The following values are calculated, not measured: elastic constant C12, refractive index, density and elastic constant C44 for 6 crystals that contain nitrogen, obtained with PBEsol in the unnamed code.

| crystal | C12 (GPa) | long-wavelength refractive index | density (g/cm³) | C44 (GPa) |
|---|---|---|---|---|
| ZnCdC2N4 (R-3m) | 75.33 | 2.2 | 4.6 | 10.7 |
| Sc2AlIn2N5 (R3m) | 130.26 | 2.9 | 6.2 | 99.9 |
| ScGa5N6 (R3) | 135.57 | 2.5 | 5.6 | 80.1 |
| Si3N4 (P31c) | 144.43 | 2.1 | 3.2 | 122.7 |
| Sc3InN4 (R-3m) | 110.69 | 3.2 | 5.5 | 113.3 |
| WN2 (P-6m2) | 193.64 | 3.7 | 12.5 | 234.4 |

The elastic constant C12 and the elastic constant C44 broadly rise together. Crystals with a higher elastic constant C12 mostly also have a higher elastic constant C44. This does not hold for ScGa5N6 and Sc3InN4. Although the elastic constant C12 of ScGa5N6 is higher (135.57 GPa compared with 110.69 GPa), its elastic constant C44 is lower (80.1 GPa compared with 113.3 GPa). Of the crystals listed, WN2 has the highest elastic constant C12, at 193.64 GPa, while ZnCdC2N4 has the lowest, at 75.33 GPa.